Here are the density of states near the Fermi level and outward shift of the neighbours of 15 point defects in crystals that contain aluminium, as obtained from PBE calculations with VASP.

```
crystal     crystal structure                                                             defect  DOS within 0.4 eV of the Fermi level (states/eV per atom)  mean outward shift of neighbours (Å)
AlMo6Si                  Pm-3                                Mo-on-Al antisite, cell of 32 atoms                                                       0.58                                  0.01
Lu2Al3Fe                 R-3m                                       Al vacancy, cell of 23 atoms                                                       0.82                                  0.00
Al2NiAgRu                I4mm                                Al-on-Ag antisite, cell of 25 atoms                                                       0.45                                 -0.03
Ta2Al5Ag               P4/mmm                                       Ag vacancy, cell of 31 atoms                                                       0.57                                 -0.06
Al3Ag                     P-1                                Al-on-Ag antisite, cell of 32 atoms                                                       0.36                                 -0.01
Zn2AlNi3               P4/mmm                                Zn-on-Al antisite, cell of 24 atoms                                                       0.46                                  0.01
Al4CuPt                  I422                                Cu-on-Al antisite, cell of 24 atoms                                                       0.39                                 -0.02
AlCu2Ag                  P3m1                                       Ag vacancy, cell of 35 atoms                                                       0.33                                 -0.05
TiAl3Ni2                P-3m1               Al vacancy (next to 6 Al and 6 Ni), cell of 23 atoms                                                       0.76                                 -0.01
Al4Ni2AgRu               R-3m                                       Ni vacancy, cell of 31 atoms                                                       0.32                                 -0.01
AlCu3                  P4/mmm                  Al-on-Cu antisite (site 2 of 2), cell of 32 atoms                                                       0.29                                  0.02
TaNbAl6                  C2/m  Ta-on-Al antisite (next to 8 Al, 3 Nb and 1 Ta), cell of 24 atoms                                                       0.32                                  0.00
AlInSbN                   R3m                                        N vacancy, cell of 27 atoms                                                       0.24                                 -0.96
Al7Cu                    Cmmm       Cu-on-Al antisite (next to 11 Al and 1 Cu), cell of 32 atoms                                                       0.38                                 -0.05
AlAuPt10P2               Pmmm                                        P vacancy, cell of 27 atoms                                                       0.66                                 -0.06
```

For this set, knowing the density of states near the Fermi level tells you little about the outward shift of the neighbours. Of all entries, the Al-on-Cu antisite in AlCu3 has the largest outward shift of the neighbours (0.02 Å), while the outward shift of the neighbours of the N vacancy in AlInSbN is smallest (-0.96 Å).